Exercise on indium-doped crystals: substitution energy and change in volume per atom

Using the unnamed code at the r2SCAN+rVV10 level, we computed the substitution energy and change in volume per atom of 16 indium-doped crystals. The table collects these results.

```
crystal      crystal structure                      defect  substitution energy (eV)  change in volume (%)
V2AuPdS4                 P-3m1  In-doped, cell of 32 atoms                       4.1                   6.7
CoSi                     P2_13  In-doped, cell of 32 atoms                       5.0                   4.4
MgCrF6                     R-3  In-doped, cell of 32 atoms                       2.7                   3.4
LuRu2Si2                I4/mmm  In-doped, cell of 25 atoms                       2.8                   2.8
LaNi2SiSn                 I4mm  In-doped, cell of 25 atoms                       0.4                   2.6
Zn3CdO4                     Cm  In-doped, cell of 32 atoms                       0.3                   2.2
ZrZn2              cubic Laves  In-doped, cell of 24 atoms                       0.0                   2.2
Ti3Ga                 P6_3/mmc  In-doped, cell of 24 atoms                       0.8                   1.9
MgGa2O4                   Imma  In-doped, cell of 56 atoms                       1.1                   1.5
NaCdSb                    Pnma  In-doped, cell of 24 atoms                       0.5                   0.7
BaHfN2                  P4/nmm  In-doped, cell of 32 atoms                       6.0                   0.3
Cd2Sn2Sb3P                  C2  In-doped, cell of 32 atoms                       0.0                  -0.2
ZnHgSn2Sb4                 I-4  In-doped, cell of 32 atoms                      -0.2                  -0.5
SnSb2Te2Se2                R3m  In-doped, cell of 28 atoms                      -0.1                  -1.4
SnO                     P4/nmm  In-doped, cell of 32 atoms                       0.1                  -1.5
BiVO4                   I4_1/a  In-doped, cell of 24 atoms                      -0.5                  -3.6
```

Compare the change in volume per atom with the substitution energy: where one is larger, the other is usually higher too. The tendency does not hold for In-doped LaNi2SiSn and In-doped BaHfN2. The change in volume per atom of In-doped LaNi2SiSn is larger, 2.6 % against 0.3 %, but its substitution energy, 0.4 eV, is lower than that of In-doped BaHfN2, 6.0 eV.

The defects are neutral, and their energies are for atoms exchanged with the pure elements.